**A table of crystals of space group R-3m and their net spin moment per atom, volume per atom, formation energy and density**

Below are calculated net spin moment per atom, volume per atom, formation energy and density for 11 crystals of space group R-3m. The calculations used PBE and ran in VASP 6.6.1.

```
crystal,net moment per atom (μB),volume per atom (Å³),formation energy (eV/atom),density (g/cm³)
Fe4Co3,2.16,11.46,0.077,8.3
EuPbTe2,1.75,35.63,-1.028,7.2
YFe3,1.38,15.12,-0.068,7.0
MnW,0.77,14.22,0.359,13.9
NaCrS2,0.75,18.07,-0.951,3.2
Fe3BiO8,0.42,12.50,-1.059,5.6
TiMn2B6,0.41,7.95,-0.506,5.2
Li3VNi3O8,0.27,9.39,-1.501,4.4
Fe2PI,0.00,17.49,0.031,6.4
MnCdTe2,0.00,26.46,-0.177,6.6
Cs4VBiCl12,0.00,34.43,-1.520,3.3
```

At the top for density stands MnW, with 13.9 g/cm³. At the bottom stands NaCrS2, with 3.2 g/cm³. In most cases, the crystal with the higher formation energy also has the higher density.

Fe2PI and EuPbTe2 go against the trend. The formation energy is 0.031 eV/atom for Fe2PI and -1.028 eV/atom for EuPbTe2. But the density is 6.4 g/cm³ for Fe2PI and 7.2 g/cm³ for EuPbTe2, so it is lower for Fe2PI. NaCrS2 breaks the pattern too when set beside Fe3BiO8. It has the higher formation energy of the two, -0.951 eV/atom against -1.059 eV/atom. Its density of 3.2 g/cm³ is still lower than the 5.6 g/cm³ found for Fe3BiO8. On average, the density is 8.6 g/cm³ for the 3 crystals that contain manganese, and 5.7 g/cm³ for the others.